Below are the elastic constant C11, volume per atom and elastic constant C44 of 11 crystals that contain zirconium. All values come from r2SCAN calculations run in VASP 6.6.1.

| crystal | C11 (GPa) | volume per atom (Å³) | C44 (GPa) |
|---|---|---|---|
| ZrB2 (P6/mmm) | 578.63 | 10.29 | 257 |
| ZrAlC2 (P4/mmm) | 358.88 | 11.69 | 98 |
| Zr2SiN4 (spinel) | 432.75 | 11.82 | 143 |
| ZrC (rock salt) | 475.15 | 13.09 | 165 |
| Ba2ZrTiO6 (P4/mmm) | 321.38 | 13.81 | 107 |
| Zr2BC (P4/mmm) | 347.58 | 13.85 | 109 |
| BaZr2PbO6 (P4/mmm) | 318.87 | 14.65 | 76 |
| ZrCr2 (cubic Laves) | 254.54 | 14.87 | 55 |
| ZrAl (P4/mmm) | 171.28 | 19.20 | 103 |
| ZrSe (NiAs type) | 172.28 | 19.99 | 134 |
| ZrSe (WC type) | 187.58 | 20.13 | 122 |

At 578.63 GPa, the elastic constant C11 of ZrB2 is the highest in the set. The elastic constant C11 of ZrAl, 171.28 GPa, is the lowest. As a rule, the elastic constant C11 falls as the volume per atom rises, although individual crystals deviate. One exception is ZrC compared with ZrAlC2. Its volume per atom of 13.09 Å³ exceeds the 11.69 Å³ of ZrAlC2, while its elastic constant C11 of 475.15 GPa is higher than the 358.88 GPa of ZrAlC2.